## Crystals of two elements: density of states near the Fermi level and volume per atom

VASP 6.6.1 was used to calculate density of states near the Fermi level and volume per atom at the PBE level for 14 crystals of two elements, and the table reports the values obtained. The mean atomic mass is not a calculated result. It follows directly from the chemical formula.

| crystal | DOS within 0.2 eV of the Fermi level (states/eV per atom) | mean atomic mass (u) | volume per atom (Å³) |
|---|---|---|---|
| Al2Ga (Cmcm) | 0.411 | 41.23 | 17.07 |
| InBi (R-3m) | 0.608 | 161.90 | 30.25 |
| ZnBe5 (P6/mmm) | 0.187 | 18.41 | 9.37 |
| TaNi3 (Pmmn) | 0.631 | 89.26 | 12.37 |
| MnHg (CsCl type) | 0.781 | 127.76 | 18.12 |
| RuW2 (P-3m1) | 1.278 | 156.25 | 15.55 |
| MgCd3 (R-3m) | 0.357 | 90.38 | 22.57 |
| SnO (C2/m) | 0.165 | 67.35 | 19.53 |
| Fe3Re (P6_3/mmc) | 1.032 | 88.44 | 11.32 |
| In2Pd3 (R-3m) | 0.412 | 109.78 | 17.86 |
| Ni2Ru3 (P-3m1) | 1.265 | 84.12 | 13.83 |
| Zr2Ga (I4/mcm) | 0.994 | 84.06 | 20.50 |
| Cd3N (P6_322) | 0.335 | 87.81 | 19.31 |
| Li3La (P4/mmm) | 1.596 | 39.93 | 26.85 |

No clear relation between density of states near the Fermi level and mean atomic mass is seen in this table.